## Crystals of four elements: maximum atomic spin moments

The table below lists the maximum atomic spin moments of 12 crystals of four elements, calculated with LDA in Quantum ESPRESSO. We did not relax the structures with the same method: that step was done with r2SCAN. Unlike the other columns, the mean atomic mass is simply worked out from the formula.

```
crystal,structure,mean atomic mass (u),max. spin moment of an atom (μB)
Ba2NbFeO6,Fm-3m,52,3.717
NaVMnF6,P4_2nm,27,4.097
Hf2TiVO8,Imm2,49,0.756
La3TiAl2O9,Cmmm,44,0.265
TiWSi2O8,Imm2,35,0.169
HfTi2WO8,Imm2,49,0.327
La2MnNiO6,Fm-3m,49,2.497
CoWPb2O6,Fm-3m,75,2.543
IrRu2MoO8,Pm,52,0.120
Al6CoPtIr4,P4/mmm,99,0.001
HfTi2VO8,Imm2,38,0.733
BaSc2FeO6,R-3,38,1.593
```

The mean atomic mass does not follow the maximum atomic spin moment in any clear way in this set. At the top of the range in maximum atomic spin moment sits NaVMnF6 with 4.097 μB, and at the bottom Al6CoPtIr4 with 0.001 μB. If we take only the 5 crystals that contain titanium, the mean maximum atomic spin moment is 0.450 μB, compared with 2.081 μB for the remaining ones.